# Crystals of space group I4/mmm that contain germanium: calculated formation energy, mean nearest-neighbour distance and density

This table gives the formation energy, mean nearest-neighbour distance and density of 14 crystals of space group I4/mmm that contain germanium. Every value was computed with r2SCAN using the unnamed code.

| crystal | formation energy (eV/atom) | mean nearest-neighbour distance (Å) | density (g/cm³) |
|---|---|---|---|
| In2Ge3O6 | -0.940 | 2.01 | 5.70 |
| LuNi2Ge2 | -0.654 | 2.47 | 9.43 |
| ThNi2Ge2 | -0.720 | 2.53 | 9.80 |
| TaVGe | -0.148 | 2.56 | 10.44 |
| Sc2Ga4FeGe2 | -0.442 | 2.56 | 6.17 |
| TiTaGe | -0.520 | 2.64 | 9.80 |
| W3Ge4 | 0.119 | 2.65 | 13.22 |
| ThPd2Ge2 | -0.845 | 2.65 | 10.36 |
| ThPt2Ge2 | -0.874 | 2.66 | 13.27 |
| TaNbGe | -0.372 | 2.67 | 11.08 |
| SrGe4 | -0.167 | 2.79 | 5.55 |
| BaMg2Ge2 | -0.556 | 2.88 | 4.45 |
| YScGe | -0.861 | 2.95 | 4.92 |
| LaScGe | -0.818 | 3.02 | 5.48 |

Sorted by density, the crystals fall in no recognizable order of formation energy. Similar density need not mean similar formation energy: W3Ge4 (13.22 g/cm³, 0.119 eV/atom) and ThPt2Ge2 (13.27 g/cm³, -0.874 eV/atom) show this.